The table below lists the bulk modulus, mean nearest-neighbour distance, transverse speed of sound and elastic constant C44 of 8 crystals of two elements, all calculated with LDA in SIESTA.

```
crystal               bulk modulus (GPa)  mean nearest-neighbour distance (Å)  transverse speed of sound (km/s)  C44 (GPa)
CO2 (I-42d)                        161.1                               1.3899                              6.29        181
RuO2 (Pa-3)                        343.3                               1.9627                              4.63        188
Al2Co (antifluorite)               131.2                               2.4070                              3.56         50
RhW (P4/mmm)                       345.6                               2.7127                              3.28        219
PtW3 (Cu3Au type)                  347.5                               2.7766                              2.61        209
Na3P (P6_3/mmc)                     29.6                               2.8258                              3.07         13
Sc2Te3 (R-3m)                       37.9                               2.8282                              2.04         20
PbTe (rock salt)                    49.0                               3.2036                              1.86         16
```

One trend stands out: when the elastic constant C44 is higher, the bulk modulus is in most cases higher too. Not every pair follows it. Compare RhW and PtW3: the elastic constant C44 of RhW is 219 GPa, that of PtW3 is 209 GPa, but for the bulk modulus we find 345.6 GPa for RhW and 347.5 GPa for PtW3, so the bulk modulus of RhW is lower.